**Computed density and mean nearest-neighbour distance of selected crystals that contain lead**

Listed here are 11 crystals that contain lead with their density and mean nearest-neighbour distance. The values were calculated with PBE+U, using SIESTA.

```
crystal              density (g/cm³)  mean nearest-neighbour distance (Å)
CuPb2BrO2 (R-3m)                7.04                               2.2895
Ba2HfPbO6 (P4/mmm)              7.96                               2.2884
PbZrO3 (P4mm)                   7.68                               2.1667
Sr3Ti2PbO9 (P4/mmm)             5.77                               2.1626
ZrHfTiPb3O9 (P3m1)              8.46                               2.1305
PbTiO3 (P4mm)                   7.77                               2.0903
TiSnPb2O6 (P4mm)                8.02                               2.0847
HfTi2Pb3O9 (Cmm2)               8.47                               2.0833
Nb2Pb3O8 (C2)                   7.05                               2.0090
Pb3As2O8 (C2)                   7.07                               1.9189
V2Pb3O8 (C2)                    6.81                               1.9131
```

Sorting the crystals by density leaves the mean nearest-neighbour distance without any clear pattern. Of the crystals listed, HfTi2Pb3O9 has the highest density, at 8.47 g/cm³, and Sr3Ti2PbO9 the lowest, at 5.77 g/cm³.